## Young's modulus, maximum zone-centre phonon frequency without LO shift and minimum optical phonon frequency of crystals of space group Fm-3m

The table below covers 7 crystals of space group Fm-3m. The Young's modulus, maximum zone-centre phonon frequency without LO shift and minimum optical phonon frequency in it were calculated with r2SCAN, using the unnamed code.

\begin{tabular}{lrrr}
\hline
crystal & Young's modulus (GPa) & max. phonon at Γ, no LO shift (cm⁻¹) & min. optical phonon at Γ (cm⁻¹) \\
\hline
YCd3 & 67.1 & 157.12 & 95 \\
Sr2ZrPbO6 & 199.7 & 808.58 & -187 \\
Ca2MgTeO6 & 228.1 & 853.54 & -215 \\
Sr2TiGeO6 & 312.2 & 826.57 & 80 \\
CoPt7 & 214.1 & 205.57 & 76 \\
Sr2MgBiO6 & 149.3 & 718.75 & -127 \\
KLaTi2O6 & 294.2 & 842.95 & -143 \\
\hline
\end{tabular}

For Young's modulus, the two ends are Sr2TiGeO6 at 312.2 GPa and YCd3 at 67.1 GPa. If you sort by Young's modulus, you'll see that the maximum zone-centre phonon frequency without LO shift mostly goes up along with it, so a higher Young's modulus tends to come with a higher maximum zone-centre phonon frequency without LO shift. Not every crystal fits, though. Sr2TiGeO6 has a Young's modulus of 312.2 GPa against 228.1 GPa for Ca2MgTeO6, but its maximum zone-centre phonon frequency without LO shift, at 826.57 cm⁻¹, is lower than the 853.54 cm⁻¹ of Ca2MgTeO6. The table lists imaginary phonon frequencies as negative numbers. So wherever a negative value shows up, the structure is not stable in this form.